Table of calculated outward shift of the neighbours and maximum shift of a host atom: point defects in crystals that contain zinc

Listed below are 13 point defects in crystals that contain zinc together with their outward shift of the neighbours and maximum shift of a host atom. Each value comes from a calculation with PBEsol in VASP.

```
crystal      crystal structure                                             defect  mean outward shift of neighbours (Å)  max. shift of a host atom (Å)
Mg2Zn3O5                    Cm  Mg-on-Zn antisite (site 1 of 3), cell of 30 atoms                                 −0.01                          0.016
MgZn3O4                  I-42m  Mg-on-Zn antisite (site 1 of 2), cell of 32 atoms                                 −0.01                          0.017
MgZn2S3                   P3m1                       Mg vacancy, cell of 23 atoms                                 −0.10                          0.121
ZnCdSn2O6                   R3                Cd-on-Zn antisite, cell of 40 atoms                                  0.10                          0.156
ZnAl2Ga2Pt                 R3m  Pt-on-Ga antisite (4-fold site), cell of 24 atoms                                  0.05                          0.156
Zn3Cd2Se2S3                R3m         Zn vacancy (site 3 of 3), cell of 29 atoms                                 −0.14                          0.222
MgZnCd2O4                 P3m1                       Zn vacancy, cell of 31 atoms                                  0.21                          0.246
MgZnO2                      C2         Mg vacancy (site 2 of 3), cell of 35 atoms                                  0.23                          0.315
ZnCO3                     R-3c                 Zn-on-C antisite, cell of 40 atoms                                  0.47                          0.472
Zn3CdO4                   Amm2         Zn vacancy (site 2 of 2), cell of 31 atoms                                  0.23                          0.588
Zn3SeS2                   P3m1          S vacancy (site 1 of 2), cell of 23 atoms                                 −0.19                          0.616
ZnTe                    P6_3mc         Te vacancy (site 1 of 3), cell of 35 atoms                                 −0.11                          1.170
ZnHgSeS                    R3m                 Hg-on-S antisite, cell of 28 atoms                                  0.16                          1.467
```

The largest outward shift of the neighbours in the table belongs to the Zn-on-C antisite in ZnCO3 (0.47 Å), and the smallest belongs to the S vacancy in Zn3SeS2 (−0.19 Å). No consistent pattern links the maximum shift of a host atom to the outward shift of the neighbours here.